### Mean nearest-neighbour distance, formation energy and density of crystals of space group P4/nmm that contain tellurium, calculated values

The table lists the mean nearest-neighbour distance, formation energy and density of 9 crystals of space group P4/nmm that contain tellurium, calculated with rev-vdW-DF2 in VASP 6.6.1. The mean atomic mass column follows from the formulas and is not an outcome of the calculations.

| crystal | mean atomic mass (u) | mean nearest-neighbour distance (Å) | formation energy (eV/atom) | density (g/cm³) |
|---|---|---|---|---|
| FeCuTeO | 65.7 | 2.287 | -0.42 | 6.1 |
| SnPbTeSe | 133.1 | 3.051 | -0.43 | 7.2 |
| GeSnTe2 | 111.6 | 3.030 | 0.03 | 6.2 |
| FeTe | 91.7 | 2.567 | -0.04 | 7.2 |
| Cd2TeSe | 107.8 | 2.842 | -0.36 | 7.0 |
| P2Te | 63.2 | 2.411 | 0.17 | 4.8 |
| CdSnTeSe | 109.4 | 2.967 | -0.37 | 6.6 |
| Bi2Te | 181.9 | 3.220 | 0.08 | 9.6 |
| Ta2Te | 163.2 | 2.884 | -0.20 | 12.5 |

The table shows a tendency for mean atomic mass and mean nearest-neighbour distance to increase together: where the mean atomic mass is higher, the mean nearest-neighbour distance is mostly larger. Ta2Te and GeSnTe2 run against this tendency. The mean atomic mass of Ta2Te is higher (163.2 u against 111.6 u), yet its mean nearest-neighbour distance is smaller (2.884 Å against 3.030 Å).